## The band gap and effective hole mass of crystals that contain iodine

Calculations with PBEsol, performed in VASP 6.6.1, provide the band gap and effective hole mass of 13 crystals that contain iodine, which are shown in the table.

```
crystal	band gap (eV)	hole mass (mₑ)
Tl2Ge2I3Br3 (Cm)	0.554	0.07
Cs4SnPb3I12 (Im-3m)	0.882	0.09
ScSnSe2I (I-4m2)	0.537	0.21
NaBiPI (R3m)	1.050	0.44
Ca2I3Br (C2/m)	3.426	0.80
Rb2SI3Cl3 (R3m)	0.990	0.82
Cs3RbLi2In2I12 (R3m)	0.993	0.84
CsRbSI3Br3 (R3m)	0.711	0.84
Cs2SI3Br3 (R3m)	0.789	0.91
CsRb3Ba4I12 (Pm)	3.574	0.95
CsRbBa2I6 (Pmn2_1)	3.583	0.98
Cs3RbBa4I12 (Pm)	3.600	1.03
Li4HI3 (Pm-3m)	3.321	1.21
```

In general, the effective hole mass is larger where the band gap is larger, with some exceptions. A case that does not fit is that of NaBiPI and Cs2SI3Br3. The band gap is 1.050 eV for NaBiPI and 0.789 eV for Cs2SI3Br3, and the effective hole mass is 0.44 mₑ and 0.91 mₑ, so the crystal with the larger band gap here has the smaller effective hole mass.

Not all of these crystals are necessarily obtainable in practice, since calculations like these cannot show that, and some exist only on paper.